## Computed values for crystals of space group P6_3mc: minimum direct gaps

Calculations with GLLB-SC in GPAW give the minimum direct gaps of the 6 crystals of space group P6_3mc listed in the table below. Before these calculations were made, the structures were relaxed with r2SCAN, a different method. The mean atomic mass in the table is not a result of the calculations. It follows directly from the formula.

```
crystal  mean atomic mass (u)  minimum direct gap (eV)
Si2PbC3                    50                      1.6
Ga3InN4                    48                      2.2
Si2SnC3                    35                      3.4
SiSn                       73                      0.7
Si2GeC3                    27                      4.3
CdPbSeS                   108                      2.3
```

Of all the crystals in the table, Si2GeC3 has the largest minimum direct gap, 4.3 eV, and SiSn the smallest, 0.7 eV. On the whole, the minimum direct gap is smaller where the mean atomic mass is higher. This is a tendency, not a strict law. The tendency does not hold for CdPbSeS and Si2PbC3. Here the crystal with the higher mean atomic mass, CdPbSeS (108 u against 50 u), has the larger minimum direct gap: 2.3 eV against 1.6 eV. Along the series Si2GeC3 4.3 eV, Si2SnC3 3.4 eV, Si2PbC3 1.6 eV, in which a single element moves down its group, the minimum direct gap goes down with every step.